# Crystals of space group R-3m: volume per atom and maximum atomic spin moment

This log entry collects the volume per atom and maximum atomic spin moment of 9 crystals of space group R-3m, calculated at the PBEsol level in VASP 6.6.1. For reference, the mean atomic mass is read off the formula rather than calculated.

\begin{tabular}{lrrr}
\hline
crystal & mean atomic mass (u) & volume per atom (Å³) & max. spin moment of an atom (μB) \\
\hline
Na2TaMn3O8 & 37.12 & 11.8 & 3.7 \\
Zr3CrN4 & 47.71 & 10.9 & 2.0 \\
FeO & 35.92 & 9.2 & 3.3 \\
VCo2Ni & 56.88 & 10.5 & 0.4 \\
Ni3Cu2SbO8 & 39.49 & 10.3 & 0.9 \\
Fe3Co3O8 & 33.74 & 9.6 & 3.1 \\
NiCu5O8 & 36.03 & 9.8 & 0.4 \\
GaCo & 64.33 & 12.1 & 0.7 \\
GdMg2Pt9 & 163.47 & 17.3 & 6.8 \\
\hline
\end{tabular}

As a rule, though with exceptions, the volume per atom is larger in crystals whose mean atomic mass is higher. Not every pair follows the tendency. The mean atomic mass of VCo2Ni is higher than that of Na2TaMn3O8 (56.88 u versus 37.12 u), while its volume per atom of 10.5 Å³ is smaller than the 11.8 Å³ of Na2TaMn3O8.

Among the 5 crystals that contain oxygen, the mean volume per atom comes to 10.1 Å³, while the others have a mean of 12.7 Å³. Range of volume per atom: from 9.2 Å³ for FeO up to 17.3 Å³ for GdMg2Pt9.